## Results for crystals that contain tellurium: densities of states near the Fermi level

Using FLEUR and PBE, we obtained the densities of states near the Fermi level of 17 crystals that contain tellurium, listed in the table that follows. Before the calculations reported here, each structure was relaxed with PBEsol. The mean atomic mass needs no calculation beyond the formula of each crystal.

| crystal | structure | DOS within 0.2 eV of the Fermi level (states/eV per atom) | mean atomic mass (u) |
|---|---|---|---|
| Sc6CoTe2 | P-62m | 1.233 | 64.9 |
| CoTe | NiAs type | 0.780 | 93.3 |
| In2TeS2 | I4/mmm | 0.770 | 84.3 |
| Sc6VTe2 | P-62m | 0.723 | 64.0 |
| Nb5Te4 | I4/m | 0.589 | 108.3 |
| MnFeTe2 | P-3m1 | 0.559 | 91.5 |
| CrCdTeS | P3m1 | 0.555 | 81.0 |
| LuTe | rock salt | 0.543 | 151.3 |
| CdHg3Te3Se | P4/mmm | 0.506 | 147.0 |
| PdPtTe2Se2 | Pm | 0.417 | 119.1 |
| InGeSbTe4 | I-4m2 | 0.376 | 117.1 |
| ZrTe | NiAs type | 0.357 | 109.4 |
| ZrMoTe8 | P422 | 0.287 | 120.8 |
| ZrWTe8 | P422 | 0.282 | 129.6 |
| AgSbTe2 | R-3m | 0.262 | 121.2 |
| Cd3TeSe2 | P-3m1 | 0.222 | 103.8 |
| CdPbTe2 | R-3m | 0.108 | 143.7 |

Broadly, where the mean atomic mass is higher, the density of states near the Fermi level is lower. One departure concerns LuTe and Cd3TeSe2. With 151.3 u, LuTe has a higher mean atomic mass than Cd3TeSe2 with 103.8 u, but its density of states near the Fermi level is higher: 0.543 states/eV per atom compared with 0.222 states/eV per atom. With a nearly equal mean atomic mass (64.9 u versus 64.0 u), Sc6CoTe2 and Sc6VTe2 still have a markedly different density of states near the Fermi level, 1.233 states/eV per atom versus 0.723 states/eV per atom.